Below are N12 results for 6 point defects in crystals that contain aluminium. The calculations were run in VASP and give the density of states near the Fermi level and change in volume per atom of each crystal.

```
crystal,crystal structure,defect,DOS within 0.4 eV of the Fermi level (states/eV per atom),change in volume (%)
AlPt,P2_13,"Au-doped, cell of 64 atoms",0.17,0.283
AlPt2,Pnma,"Sn-doped, cell of 24 atoms",0.35,2.163
TiAlCu2,Heusler,"Hf-doped, cell of 32 atoms",0.48,0.839
Ti2AlN,P6_3/mmc,"Bi-doped, cell of 32 atoms",0.48,4.020
NbAlRu2,Heusler,"Fe-doped, cell of 32 atoms",0.13,-0.721
Al4Ni3Rh,P4/mmm,"Cu-doped, cell of 32 atoms",0.43,0.532
```

In this table, change in volume per atom and density of states near the Fermi level mostly rise together. A few crystals may depart from this. The trend does not hold for Sn-doped AlPt2 and Hf-doped TiAlCu2. Sn-doped AlPt2 has a larger change in volume per atom than Hf-doped TiAlCu2 (2.163 % and 0.839 %). Its density of states near the Fermi level of 0.35 states/eV per atom is still lower than the 0.48 states/eV per atom of Hf-doped TiAlCu2. The change in volume per atom of Bi-doped Ti2AlN is the largest in this set, at 4.020 %. At the other end, Fe-doped NbAlRu2 has a change in volume per atom of -0.721 %.